This table holds calculated change in volume per atom and distance to the site's neighbours of 19 point defects in crystals that contain silicon. Method: PBEsol, program: GPAW 26.7.0.

| crystal | crystal structure | defect | change in volume (%) | mean distance to neighbours (Å) |
|---|---|---|---|---|
| Ti2SiGe | Pmmm | 12.5% Sb | 2.010 | 2.8680 |
| Pd3Pt3Si2Ge | Amm2 | 11.1% Cd | 1.187 | 2.8230 |
| TiSi2 | Cmcm | Al-doped, cell of 30 atoms | 0.508 | 2.7488 |
| TiSi | Cmmm | 25% Ge, +1.2% biaxial strain in the (100) plane | 1.282 | 2.7445 |
| SiGe15 | P3m1 | 2.22% Bi | 1.911 | 2.7124 |
| Zr2TiNiSi4 | Pm | 25% Ga | 2.332 | 2.6671 |
| Si3Ge5Sn2 | Cm | Sb-doped, cell of 30 atoms | 2.528 | 2.6582 |
| SiGe5 | Imm2 | Sb-doped, +1% biaxial strain in the (001) plane, cell of 30 atoms | 1.197 | 2.6281 |
| SiGe2 | F222 | Sb-doped, −1% biaxial strain in the (110) plane, cell of 30 atoms | 1.581 | 2.6254 |
| Si3Ge2 | Imm2 | Mg-doped, cell of 30 atoms | 1.790 | 2.5585 |
| Si2Ge3 | R3m | Sn-doped, cell of 30 atoms | 1.559 | 2.5533 |
| Si5Ge6Sn | P3m1 | As-doped, cell of 48 atoms | 0.196 | 2.4569 |
| Si3Ge4C | P3m1 | 16.7% Mn | -1.251 | 2.4536 |
| SiGe | R3m | Ga-doped, cell of 30 atoms | 0.526 | 2.4226 |
| Si3Ge2C | P3m1 | 16.7% Ga, +2.25% biaxial strain in the (0001) plane | 1.897 | 2.2875 |
| ZnSiN2 | P3m1 | 11.1% Ag | 0.914 | 2.1488 |
| Si5Ge3C2 | R3m | B-doped, cell of 30 atoms | 0.956 | 2.1180 |
| Si5SnC6 | P3m1 | Al-doped, cell of 48 atoms | 0.514 | 2.0001 |
| SiO2 | P4_32_12 | Sn-doped, cell of 24 atoms | 4.123 | 1.9268 |

In this table the distance to the site's neighbours and the change in volume per atom show no clear relation. The 4 crystals that contain carbon have a mean change in volume per atom of 0.529 %, the others one of 1.576 %. Sn-doped SiO2 has the largest change in volume per atom in the table, 4.123 %, and Si3Ge4C with 16.7% Mn the smallest, -1.251 %.